**Computed band gap and volume per atom of crystals of space group R3**

Collected below are the band gap and volume per atom of 6 crystals of space group R3, obtained from BLYP calculations carried out with VASP 6.6.1. As for the mean atomic mass, it follows from the formula alone and is not a product of the calculations.

```
crystal,mean atomic mass (u),band gap (eV),volume per atom (Å³)
ScAl3O6,22,5.01,9.7
Al3GaO6,25,4.40,9.3
Al3InO6,29,3.44,10.0
Al3BiO6,39,2.83,10.6
CoNi3Si4,43,0.00,11.9
Al4CoNi3,43,0.00,12.7
```

- The table shows a general tendency for the mean atomic mass to rise with the volume per atom, even if individual crystals depart from it.
- The tendency is not without exceptions. Thus ScAl3O6 has a larger volume per atom than Al3GaO6 (9.7 Å³ against 9.3 Å³), yet its mean atomic mass is lower: 22 u compared with 25 u.
- Within this set, Al4CoNi3 shows the largest volume per atom and Al3GaO6 the smallest.